Results for crystals of three elements: band gap and effective hole mass

Using FLEUR MaX-R8.1 with WC, we computed the band gap and effective hole mass of 9 crystals of three elements. The table gives the values. We did not relax the structures again. They had been relaxed earlier with PBEsol.

| crystal | band gap (eV) | hole mass (mₑ) |
|---|---|---|
| Na8Se3S (Pm-3m) | 2.090 | 0.782 |
| SiGe5N8 (R-3m) | 2.121 | 0.760 |
| TiCoBi (half-Heusler) | 0.934 | 0.664 |
| YTlBr4 (Cmmm) | 2.766 | 0.586 |
| NbCu3Se4 (P-43m) | 1.326 | 0.579 |
| VCu3Se4 (P-43m) | 0.822 | 0.566 |
| NbAu3Se4 (P-43m) | 0.406 | 0.400 |
| CaZn2As2 (P-3m1) | 0.420 | 0.142 |
| NaLi2Bi (Heusler) | 0.402 | 0.114 |

In most cases, the crystals with the larger band gap also showed the larger effective hole mass. The trend did not hold for YTlBr4 and Na8Se3S: YTlBr4 had the larger band gap (2.766 eV, against 2.090 eV for Na8Se3S), but its effective hole mass, 0.586 mₑ, was smaller than that of Na8Se3S, 0.782 mₑ. Of the crystals in the table, YTlBr4 had the largest band gap (2.766 eV) and NaLi2Bi the smallest band gap (0.402 eV).